The table lists the Fermi velocity and volume per atom of 10 crystals that contain palladium, calculated with PBEsol in Quantum ESPRESSO 7.5.

```
crystal	structure	mean Fermi velocity (×10⁵ m/s)	volume per atom (Å³)
Fe2CoPd	P3m1	2.4	12.21
HgPd	P4/mmm	9.8	16.98
CoNi2Pd	P3m1	2.5	11.69
ScPd	CsCl type	6.3	17.37
PdSnSb2	R3m	7.1	29.93
Ni3Pd	P-6m2	2.0	11.68
Ni3Pd	P4/mmm	2.4	11.53
Ni2PdPt	Cmmm	2.7	12.71
TiPd2	I4/mmm	3.4	14.92
PdSe	zinc blende	6.5	22.04
```

The highest Fermi velocity in the table belongs to HgPd (9.8 ×10⁵ m/s), the lowest to Ni3Pd (P-6m2) (2.0 ×10⁵ m/s). The volume per atom generally follows the Fermi velocity. A higher Fermi velocity usually comes with a larger volume per atom, though not in every case.

HgPd and PdSe go against this tendency. The Fermi velocity of HgPd is higher (9.8 ×10⁵ m/s against 6.5 ×10⁵ m/s), while its volume per atom is smaller: 16.98 Å³ against 22.04 Å³. The 4 crystals that contain nickel have a mean Fermi velocity of 2.4 ×10⁵ m/s, compared with 5.9 ×10⁵ m/s for the others.